For 6 crystals of space group I4_1/amd, the elastic constant C44 and elastic constant C13 were calculated with PET-OMAD-S, using UPET. The results are given in the following table. Unlike the other columns, the mean atomic mass was not calculated but derived from the formula.

```
crystal	C44 (GPa)	mean atomic mass (u)	C13 (GPa)
HfZnN2	110.8	68	156.12
TiO2	38.4	27	148.41
ScPO4	96.4	23	114.02
Ge2C	86.8	52	88.54
SrCu2O2	19.4	49	73.31
BaLi4N2	13.8	28	32.73
```

Among these crystals the elastic constant C13 is highest for HfZnN2 (156.12 GPa) and lowest for BaLi4N2 (32.73 GPa). The data show that a higher elastic constant C13 is usually found alongside a higher elastic constant C44. An exception is found in ScPO4 and TiO2: the elastic constant C44 of ScPO4 is higher (96.4 GPa against 38.4 GPa), but its elastic constant C13 of 114.02 GPa is lower than the 148.41 GPa of TiO2.